I calculated the band gaps of 8 crystals of space group I-42d with SCAN in GPAW, and the table below lists the results. I used structures relaxed beforehand with PBEsol. The mean atomic mass is not a result of the calculations. It follows from the formula.

```
crystal  band gap (eV)  mean atomic mass (u)
SiO2              6.40                 20.03
AlAgSe2           1.63                 73.20
GaCuSe2           0.43                 72.80
GaAlN2            3.50                 31.18
GaAgSe2           0.66                 83.88
AlAgS2            2.41                 49.74
TlCuSe2           0.00                106.47
InAlN2            1.79                 42.45
```

Where the mean atomic mass is higher, the band gap is usually smaller. The rule is not strict. Compare AlAgSe2 and GaCuSe2. The mean atomic mass of AlAgSe2 is higher (73.20 u against 72.80 u), and still its band gap is larger (1.63 eV against 0.43 eV). The band gap of SiO2, 6.40 eV, is the largest band gap here, while that of TlCuSe2, 0.00 eV, is the smallest band gap.